Density of states near the Fermi level and work function of films that contain copper

Here are the calculated density of states near the Fermi level and work function of 15 films that contain copper. Method: PBEsol, run in GPAW. All crystal structures had been relaxed with PBE before these calculations.

| crystal | crystal structure | film | DOS within 0.2 eV of the Fermi level (states/eV per atom) | work function (eV) |
|---|---|---|---|---|
| CuSe2(100) | Pnnm | 12.7 Å | 0.51 | 5.1 |
| CuPt(11-20) | R-3m | 8.2 Å | 0.83 | 5.0 |
| Cu2Pd5(100) | C2/m | 16.4 Å | 1.30 | 5.0 |
| Cu2Ru(001) | I4/mmm | 17.5 Å | 0.93 | 4.8 |
| Al2Cu(110) | antifluorite | 16.4 Å | 0.33 | 4.6 |
| Cu4SbAs(001) | – | 12 Å, As at the surface | 0.45 | 4.6 |
| Al3Cu2(10-10) | P-3m1 | 14.4 Å | 0.32 | 4.6 |
| Cu5Au(001) | – | 13 Å, Cu at the surface | 0.28 | 4.5 |
| NiCuAgSn(110) | F-43m | 8.9 Å | 0.46 | 4.5 |
| AlCoCu(100) | I4mm | 7.2 Å | 1.00 | 4.4 |
| ZnAl4Cu(100) | I422 | 6.2 Å | 0.27 | 4.4 |
| Fe3Cu2(001) | – | 9 Å, Cu at the surface | 0.81 | 4.3 |
| Cu3AuSn4(10-10) | P-3m1 | 7.4 Å | 0.54 | 4.2 |
| Ti2NbCu3(11-20) | – | 8 Å, Nb at the surface | 1.07 | 3.8 |
| SrCuO2(001) | Cmcm | 6.0 Å | 0.73 | 3.5 |

In density of states near the Fermi level, ZnAl4Cu(100) sits at the bottom with 0.27 states/eV per atom. Cu2Pd5(100) sits at the top with 1.30 states/eV per atom. We see no clear link between the work function and the density of states near the Fermi level here.